### Bismuth-doped crystals that contain tellurium, computed maximum gap near the Fermi level and change in volume per atom

Listed here are 10 bismuth-doped crystals that contain tellurium together with their maximum gap near the Fermi level and change in volume per atom, each calculated with HSE06 in the unnamed code.

<table>
<tr><th>crystal</th><th>crystal structure</th><th>defect</th><th>max. gap near the Fermi level (eV)</th><th>change in volume (%)</th></tr>
<tr><td>AuSbTe</td><td>C2/c</td><td>Bi-doped, cell of 36 atoms</td><td>0.3</td><td>-0.8</td></tr>
<tr><td>BaYAgTe3</td><td>Cmcm</td><td>Bi-doped, cell of 36 atoms</td><td>1.0</td><td>-0.1</td></tr>
<tr><td>Ga2TeSe2</td><td>I4_1md</td><td>Bi-doped, cell of 30 atoms</td><td>1.3</td><td>0.1</td></tr>
<tr><td>Ga2TeS2</td><td>I4_1md</td><td>Bi-doped, cell of 40 atoms</td><td>1.6</td><td>0.1</td></tr>
<tr><td>In4CuAg3Te8</td><td>P-4</td><td>Bi-doped, cell of 32 atoms</td><td>0.5</td><td>0.3</td></tr>
<tr><td>Sn2PbTeSe2</td><td>P2_1</td><td>Bi-doped, cell of 24 atoms</td><td>0.5</td><td>0.3</td></tr>
<tr><td>MgCd2Hg2Te5</td><td>I-4m2</td><td>Bi-doped, cell of 30 atoms</td><td>0.6</td><td>0.5</td></tr>
<tr><td>Cu2HgSiTe4</td><td>I-42m</td><td>Bi-doped, cell of 32 atoms</td><td>0.4</td><td>0.5</td></tr>
<tr><td>Al2CuAgTe4</td><td>I-4</td><td>Bi-doped, cell of 32 atoms</td><td>1.5</td><td>0.5</td></tr>
<tr><td>AlAgTe2</td><td>I-42d</td><td>Bi-doped, cell of 32 atoms</td><td>0.9</td><td>0.6</td></tr>
</table>

Within this set, the change in volume per atom shows no evident dependence on the maximum gap near the Fermi level.